## Computed maximum zone-centre phonon frequency without LO shift and Poisson's ratio of crystals that contain gallium

Calculations with MACE-MPA-0 in MACE 0.3.16 were carried out for 10 crystals that contain gallium. The table lists the resulting maximum zone-centre phonon frequency without LO shift and Poisson's ratio.

| crystal | max. phonon at Γ, no LO shift (cm⁻¹) | Poisson's ratio |
|---|---|---|
| AlGaBP3 (P3m1) | 548 | 0.3176 |
| Al4GaP5 (Imm2) | 441 | 0.2963 |
| GaBSbP (P3m1) | 432 | 0.2672 |
| AlGaIn2S6 (Cm) | 357 | 0.3098 |
| GaIn5As3P3 (Cm) | 314 | 0.3151 |
| Al2Ga2Sb3As (P-4m2) | 298 | 0.2885 |
| AlGaIn2Sb4 (P-4m2) | 282 | 0.3028 |
| AlGaIn2Se6 (Cm) | 250 | 0.3335 |
| GaIn3Sb4 (Pmm2) | 191 | 0.3037 |
| GaIn2Sb3 (I-4m2) | 188 | 0.3029 |

The highest Poisson's ratio in the table belonged to AlGaIn2Se6, at 0.3335, and the lowest to GaBSbP, at 0.2672. Sorting the entries by Poisson's ratio did not bring any order into the maximum zone-centre phonon frequency without LO shift. Of the entries, 5 contain antimony. Their mean Poisson's ratio was 0.2930, against 0.3145 for the others. The Poisson's ratio of AlGaBP3 (0.3176) was close to that of GaIn5As3P3 (0.3151), while the maximum zone-centre phonon frequency without LO shift differed markedly, at 548 cm⁻¹ and 314 cm⁻¹.